This report covers 7 hafnium-doped crystals that contain nitrogen. Their change in volume per atom, substitution energy and distance to the site's neighbours were obtained from SevenNet-0 calculations carried out with SevenNet 0.13.0.

<table>
<tr><th>crystal</th><th>crystal structure</th><th>defect</th><th>change in volume (%)</th><th>substitution energy (eV)</th><th>mean distance to neighbours (Å)</th></tr>
<tr><td>Zr3CN2</td><td>P-3m1</td><td>Hf-doped, cell of 24 atoms</td><td>-0.4</td><td>-0.22</td><td>2.31</td></tr>
<tr><td>ZrN</td><td>I4/mmm</td><td>Hf-doped, +3% biaxial strain in the (001) plane, cell of 32 atoms</td><td>-0.2</td><td>-0.16</td><td>2.29</td></tr>
<tr><td>TaWN2</td><td>Pmm2</td><td>Hf-doped, cell of 32 atoms</td><td>0.3</td><td>-1.36</td><td>2.23</td></tr>
<tr><td>TaN</td><td>WC type</td><td>Hf-doped, cell of 36 atoms</td><td>0.5</td><td>-0.96</td><td>2.25</td></tr>
<tr><td>TaNbN2</td><td>P-6m2</td><td>Hf-doped, cell of 32 atoms</td><td>0.5</td><td>-0.96</td><td>2.25</td></tr>
<tr><td>Nb5C2N3</td><td>Cm</td><td>Hf-doped, cell of 30 atoms</td><td>0.7</td><td>-0.92</td><td>2.28</td></tr>
<tr><td>Nb3CN2</td><td>P-6m2</td><td>Hf-doped, cell of 24 atoms</td><td>1.0</td><td>-0.94</td><td>2.29</td></tr>
</table>

If you compare two crystals from the table, the one with the larger distance to the site's neighbours usually also has the higher substitution energy. Compare Hf-doped Zr3CN2 with Hf-doped ZrN. Although Hf-doped Zr3CN2 has a larger distance to the site's neighbours (2.31 Å versus 2.29 Å), its substitution energy is lower (-0.22 eV versus -0.16 eV). The highest substitution energy belongs to Hf-doped ZrN (-0.16 eV), the lowest substitution energy to Hf-doped TaWN2 (-1.36 eV). Averaged over the 3 crystals that contain tantalum, the substitution energy is -1.09 eV. For the remaining crystals the average is -0.56 eV. The defect energies are for neutral defects, with atoms exchanged with the pure elements.